**Calculated work function, density of states near the Fermi level and mean nearest-neighbour distance of films that contain tungsten**

For 8 films that contain tungsten, the work function, density of states near the Fermi level and mean nearest-neighbour distance were calculated with PBE, using SIESTA 5.4.2. The results are given in the table below.

| crystal | crystal structure | film | work function (eV) | DOS within 0.2 eV of the Fermi level (states/eV per atom) | mean nearest-neighbour distance (Å) |
|---|---|---|---|---|---|
| WN(11-20) | WC type | 14.4 Å | 4.2 | 0.5 | 2.167 |
| Nb2W3(110) | – | 11 Å, Nb at the surface | 4.1 | 0.7 | 2.755 |
| WP(110) | I4_1md | 6.8 Å | 4.2 | 0.8 | 2.375 |
| WMoGe2(10-10) | – | 8 Å, Ge at the surface | 4.2 | 0.8 | 2.522 |
| W2Mo(001) | I4/mmm | 18.9 Å | 3.4 | 0.8 | 2.712 |
| Ni4W(001) | I4/m | 7.1 Å | 4.3 | 1.0 | 2.461 |
| TaW2(001) | Fmmm | 6.7 Å | 4.5 | 1.0 | 2.766 |
| Rh3W(0001) | P6_3/mmc | 4.3 Å | 4.9 | 1.4 | 2.531 |

The work function is largest for Rh3W(0001), at 4.9 eV, and smallest for W2Mo(001), at 3.4 eV. On the whole, a higher density of states near the Fermi level goes together with a larger work function in this table. One exception concerns W2Mo(001) and WN(11-20). The density of states near the Fermi level is higher for W2Mo(001) (0.8 states/eV per atom) than for WN(11-20) (0.5 states/eV per atom), while the work function of W2Mo(001), at 3.4 eV, is smaller than that of WN(11-20), at 4.2 eV.